The table below lists the effective hole mass, band gap and effective electron mass I have calculated so far for 8 crystals of three elements, using PBEsol+D3(BJ) in SIESTA 5.4.2. The crystal structures used here had already been relaxed with LDA before I ran these calculations. Mean atomic masses follow from the formulas alone. They are not output of the calculations. With PBEsol+D3(BJ), calculated band gaps usually come out smaller than the measured values.

```json
[
  {"crystal": "AlGa4Sb5", "structure": "R3m", "hole mass (mₑ)": 0.06, "mean atomic mass (u)": 91, "band gap (eV)": 0.394, "electron mass (mₑ)": 0.027},
  {"crystal": "AlGa4As5", "structure": "R3m", "hole mass (mₑ)": 0.12, "mean atomic mass (u)": 68, "band gap (eV)": 0.918, "electron mass (mₑ)": 0.055},
  {"crystal": "AlGa4P5", "structure": "R3m", "hole mass (mₑ)": 0.23, "mean atomic mass (u)": 46, "band gap (eV)": 1.421, "electron mass (mₑ)": 0.383},
  {"crystal": "MgSn2I6", "structure": "P-31m", "hole mass (mₑ)": 0.40, "mean atomic mass (u)": 114, "band gap (eV)": 1.124, "electron mass (mₑ)": 0.261},
  {"crystal": "MgSn2Br6", "structure": "P-31m", "hole mass (mₑ)": 0.46, "mean atomic mass (u)": 82, "band gap (eV)": 1.532, "electron mass (mₑ)": 0.326},
  {"crystal": "AlGa4N5", "structure": "R3m", "hole mass (mₑ)": 0.47, "mean atomic mass (u)": 38, "band gap (eV)": 2.288, "electron mass (mₑ)": 0.193},
  {"crystal": "Si2CO6", "structure": "C2", "hole mass (mₑ)": 2.72, "mean atomic mass (u)": 18, "band gap (eV)": 6.362, "electron mass (mₑ)": 0.595},
  {"crystal": "Si2SnO6", "structure": "C2", "hole mass (mₑ)": 2.83, "mean atomic mass (u)": 30, "band gap (eV)": 3.424, "electron mass (mₑ)": 0.552}
]
```

Of the crystals in the table, Si2SnO6 has the largest effective hole mass (2.83 mₑ) and AlGa4Sb5 the smallest effective hole mass (0.06 mₑ). As far as I can see, the band gap tends to follow the effective hole mass: where the effective hole mass is larger, the band gap is usually larger too. I note an exception in MgSn2I6 compared with AlGa4P5: its effective hole mass is larger (0.40 mₑ versus 0.23 mₑ), while its band gap is smaller (1.124 eV versus 1.421 eV). For the series AlGa4N5 0.47 mₑ, AlGa4P5 0.23 mₑ, AlGa4As5 0.12 mₑ, AlGa4Sb5 0.06 mₑ, in which a single element moves down its group, each step gives a smaller value of effective hole mass. Among the crystals that contain gallium, 4 in all, the effective hole mass averages 0.22 mₑ, against 1.60 mₑ for the others.